I ran PBE calculations in SIESTA for 13 crystals that contain scandium, and the table below gives the density, mean nearest-neighbour distance and band gap that came out of them.

```
crystal      structure  density (g/cm³)  mean nearest-neighbour distance (Å)  band gap (eV)
Sc6InSnC2        Fm-3m              4.7                                2.463          0.000
CuScO2            R-3m              4.5                                1.925          2.347
ScGa2In3N6        P3m1              5.8                                2.072          0.428
Sc2SiO5         Cmc2_1              3.5                                1.869          3.876
ScGa3N4          Pm-3m              6.2                                2.187          0.000
ScZr3N            Cmcm              5.7                                2.403          0.000
Sc2Hf4FeSb2       Amm2              9.7                                2.776          0.000
ScPdC2          P4/nmm              6.0                                1.789          0.000
ScNbGe2           Amm2              6.4                                2.714          0.000
Sr2ScBiO6         Imm2              5.9                                2.209          1.410
Sc5HfFeSb2        Amm2              6.0                                2.814          0.000
Sc3AlN4          Pm-3m              4.1                                2.219          0.409
ScInF6           P-3m1              4.4                                2.151          3.351
```

Sc2Hf4FeSb2 comes out with the highest density in the table (9.7 g/cm³), and Sc2SiO5 with the lowest density (3.5 g/cm³). The band gap tends to move opposite to the density, in the sense that crystals whose density is higher mostly have a smaller band gap. An example that does not follow the pattern is Sr2ScBiO6, whose density of 5.9 g/cm³ exceeds the 4.7 g/cm³ of Sc6InSnC2, while the band gap of Sr2ScBiO6 (1.410 eV) is larger than that of Sc6InSnC2 (0.000 eV). The same happens with CuScO2 and Sc3AlN4. At 4.5 g/cm³, CuScO2 has a higher density than Sc3AlN4 (4.1 g/cm³), but its band gap (2.347 eV) is still larger than that of Sc3AlN4 (0.409 eV).

Whether all of these crystals can be made is not something these calculations can tell, and some of them exist only on paper so far.